This brief covers 7 point defects in crystals that contain tin. Their maximum atomic spin moment, change in volume per atom and distance to the site's neighbours, as listed in the table, were calculated with r2SCAN in the unnamed code.

| crystal | crystal structure | defect | max. spin moment of an atom (μB) | change in volume (%) | mean distance to neighbours (Å) |
|---|---|---|---|---|---|
| NiSnF6 | R-3 | In-doped, cell of 32 atoms | 1.94 | −0.230 | 2.077 |
| BeAg2SnSe4 | I-4 | Cl-doped, cell of 32 atoms | 0.20 | 0.847 | 2.006 |
| Ni4CuAuSn2 | R-3m | 25% Fe | 2.63 | 2.149 | 2.785 |
| SnS2 | Fd-3m | 6.25% Fe | 2.12 | −1.469 | 2.344 |
| MnCo2Sn | Heusler | Ga-doped, cell of 32 atoms | 3.50 | −1.532 | 2.503 |
| Cu3Sn | P6_3/mmc | 8.33% Mn | 3.84 | 1.523 | 2.728 |
| Cu2ZnSnSe4 | I-42m | Nb-doped, cell of 40 atoms | 0.74 | −0.575 | 2.491 |

The table shows a tendency for maximum atomic spin moment and distance to the site's neighbours to increase together: where the maximum atomic spin moment is larger, the distance to the site's neighbours is mostly larger. The tendency does not hold for In-doped NiSnF6 compared with Nb-doped Cu2ZnSnSe4. Although the maximum atomic spin moment of In-doped NiSnF6 is larger, 1.94 μB as opposed to 0.74 μB, its distance to the site's neighbours of 2.077 Å is smaller than the 2.491 Å of Nb-doped Cu2ZnSnSe4. The 3 crystals that contain copper have a mean distance to the site's neighbours of 2.668 Å, compared with 2.232 Å for the rest.